**Crystals that contain cadmium and their calculated band gaps**

For 8 crystals that contain cadmium, the table gives the band gaps as obtained from PBE calculations carried out with GPAW 26.7.0. The atomic positions and cell shapes had already been relaxed with PBE+D3(BJ) before the present calculations. The mean atomic mass is simply obtained from the formula, whereas the other values come from the calculations.

\begin{tabular}{lrrr}
\hline
crystal & structure & band gap (eV) & mean atomic mass (u) \\
\hline
CdSnO2 & P4mm & 0.520 & 66 \\
CdBrCl & Pmm2 & 2.441 & 76 \\
Cd2PCl & P3m1 & 0.000 & 73 \\
CdCl2 & P-4m2 & 2.962 & 61 \\
CdPtF6 & R-3m & 2.316 & 53 \\
Cd2BrCl3 & Fmm2 & 2.694 & 69 \\
Cd2Br3Cl & Fmm2 & 2.451 & 83 \\
CdCl2 & R-3m & 3.415 & 61 \\
\hline
\end{tabular}

For these crystals, the mean atomic mass and the band gap appear to be unrelated. Of the crystals listed, CdCl2 (R-3m) has the largest band gap, 3.415 eV, and Cd2PCl the smallest, 0.000 eV. Compared with measurements, PBE usually underestimates band gaps.